### Table of crystals of three elements with their band gaps

Here are 11 crystals of three elements with their band gaps. The values come from LDA (VWN) calculations run in FLEUR MaX-R8.1. For the geometries, I used structures that had already been relaxed with r2SCAN+rVV10, a different method. The values for mean atomic mass follow from the formula alone and weren't calculated.

```
crystal   structure  band gap (eV)  mean atomic mass (u)
PbBi2Te4       R-3m            0.5                   162
GeBi2Te4       R-3m            0.6                   143
PbICl          Pnma            2.6                   123
AlGeTe3       P-31m            0.9                    96
WMo3Se8        Pmm2            0.9                    92
ZrCrSe4        P2/m            0.0                    77
ZrTiSe4        P2/m            0.0                    76
Ge4Se3S          Pm            0.9                    70
PdGeS3         C2/m            1.0                    55
CdGeO2         P4mm            0.5                    54
CdGeO2       P4/nmm            1.2                    54
```

The mean atomic mass and the band gap don't appear to be related in any obvious way here.